### Crystals of space group C2/c: band gaps

Here we list 7 crystals of space group C2/c together with their band gaps. The values are results of SCAN calculations that we run in VASP 6.6.1. The crystal structures used here are relaxed beforehand with PBEsol. The column for mean atomic mass comes from the formula alone.

| crystal | mean atomic mass (u) | band gap (eV) |
|---|---|---|
| ZrHf3O8 | 62.9 | 4.9 |
| NaVO3 | 24.4 | 3.5 |
| GaAuO3 | 62.9 | 1.7 |
| SbS2 | 62.0 | 0.4 |
| SbSe2 | 93.2 | 0.3 |
| LiAgPtH2 | 62.4 | 0.0 |
| HfTi2N3 | 52.7 | 0.0 |

Across the table, mean atomic mass and band gap vary without a clear pattern between them. Compare ZrHf3O8 and SbS2: almost equal in mean atomic mass (62.9 u, 62.0 u), they part clearly in band gap (4.9 eV, 0.4 eV).